All values in the table were calculated with r2SCAN in the unnamed code and give the distance to the site's neighbours and change in volume per atom of 18 point defects in crystals that contain carbon.

| crystal | crystal structure | defect | mean distance to neighbours (Å) | change in volume (%) |
|---|---|---|---|---|
| ZrHfC | Pmn2_1 | Ti-doped, cell of 24 atoms | 2.18 | −1.14 |
| Al4SeC2S | I-4 | Cl-doped, cell of 64 atoms | 2.57 | −0.25 |
| GePb3C2 | P3m1 | 5.56% B | 2.37 | −0.14 |
| HfMoCN | P3m1 | Zr-doped, cell of 36 atoms | 2.33 | 0.20 |
| Si4Ge3Sn4C5 | Pm | N-doped, cell of 32 atoms | 2.18 | 0.23 |
| Ti8C5 | R-3m | F-doped, cell of 26 atoms | 2.27 | 0.40 |
| TiAl2W3C2 | P3m1 | Ta-doped, cell of 32 atoms | 2.15 | 0.41 |
| NbSi3C4 | P3m1 | B-doped, cell of 32 atoms | 2.07 | 0.57 |
| WSi4C5 | R3m | Ga-doped, cell of 40 atoms | 2.01 | 1.01 |
| Ti4C3N | R-3m | B-doped, cell of 32 atoms | 2.19 | 1.06 |
| Si3C | R3m | 11.1% B | 2.06 | 1.11 |
| K2CO3 | C2/c | 25% B | 1.36 | 1.13 |
| TiTaNbC3 | P3m1 | Sn-doped, cell of 24 atoms | 2.26 | 1.52 |
| HfNbAlC | P-6m2 | 25% Zr | 2.27 | 2.46 |
| AlMo3C2 | P6_3/mmc | 25% Pb | 3.08 | 2.78 |
| YC2 | I4/mmm | P-doped, cell of 24 atoms | 1.70 | 3.13 |
| HfC | rock salt | Br-doped, cell of 32 atoms | 2.55 | 3.68 |
| ZnCN2 | I-42d | Se-doped, cell of 32 atoms | 1.92 | 5.01 |

The distance to the site's neighbours ranges from 1.36 Å for K2CO3 with 25% B to 3.08 Å for AlMo3C2 with 25% Pb. For these crystals, change in volume per atom and distance to the site's neighbours are not clearly related.